Using the unnamed code at the PBE level, we computed the densities of 16 crystals that contain nitrogen. The table collects these results. The column with the mean atomic mass comes straight from the formula, not from the calculations.

| crystal | structure | mean atomic mass (u) | density (g/cm³) |
|---|---|---|---|
| Os3N2 | P-3m1 | 119.7 | 13.0 |
| Hf2TaN2 | R-3m | 113.2 | 13.4 |
| TaN | I4_1md | 97.5 | 14.8 |
| HfN | Fmmm | 96.2 | 6.8 |
| GaIn3Sb2N2 | Pm | 85.7 | 6.3 |
| Hf3N4 | R-3m | 84.5 | 11.5 |
| TiW2N3 | R32 | 76.3 | 12.6 |
| TaRh3N4 | Pm-3m | 68.2 | 10.9 |
| La2AlN2 | I4/mmm | 66.6 | 6.1 |
| Ga3InN4 | P-4m2 | 47.5 | 6.2 |
| GeN | Imm2 | 43.3 | 4.7 |
| Zn2SiN | P6/mmm | 43.2 | 4.5 |
| Al5GaN6 | P-3m1 | 24.1 | 4.6 |
| Mg2Si3N3 | Fmmm | 21.9 | 2.3 |
| TiB2N3 | P4/mmm | 18.6 | 2.8 |
| H4C6NClO2 | P1 | 11.3 | 1.3 |

Compare the density with the mean atomic mass: where one is higher, the other is usually higher too. The tendency does not hold for TiW2N3 and HfN. The density of TiW2N3 is higher, 12.6 g/cm³ against 6.8 g/cm³, but its mean atomic mass, 76.3 u, is lower than that of HfN, 96.2 u. Although HfN has the heavier atoms, it is less dense than TiW2N3. This is entirely due to the volume per atom, which is 23.6 Å³ for HfN and 10.0 Å³ for TiW2N3. Density is mean atomic mass over volume per atom, so the extra room more than offsets the extra mass. The density is highest for TaN, at 14.8 g/cm³, and lowest for H4C6NClO2, at 1.3 g/cm³.